Calculations with PBE in VASP were carried out for 6 crystals of space group Pnma that contain oxygen. The table lists the resulting electronic permittivity, minimum optical phonon frequency and maximum zone-centre phonon frequency without LO shift. The mean atomic mass listed was obtained from the formula of each crystal.

```
crystal	electronic relative permittivity	mean atomic mass (u)	min. optical phonon at Γ (cm⁻¹)	max. phonon at Γ, no LO shift (cm⁻¹)
Li2HIO	2.765	31.56	30	3563.32
ZrO2	3.219	41.07	21	924.12
GeO2	3.499	34.88	90	874.39
YAlO3	4.113	32.78	123	695.19
ScAlO3	4.448	23.99	141	690.81
NaTaO3	5.283	50.39	54	915.17
```

Of all entries, Li2HIO had the highest maximum zone-centre phonon frequency without LO shift (3563.32 cm⁻¹) and ScAlO3 the lowest (690.81 cm⁻¹). As a rule, where the minimum optical phonon frequency was higher, the maximum zone-centre phonon frequency without LO shift was lower. The trend did not hold for Li2HIO compared with ZrO2. Although Li2HIO had the higher minimum optical phonon frequency (30 cm⁻¹ versus 21 cm⁻¹), its maximum zone-centre phonon frequency without LO shift (3563.32 cm⁻¹) was higher than that of ZrO2 (924.12 cm⁻¹).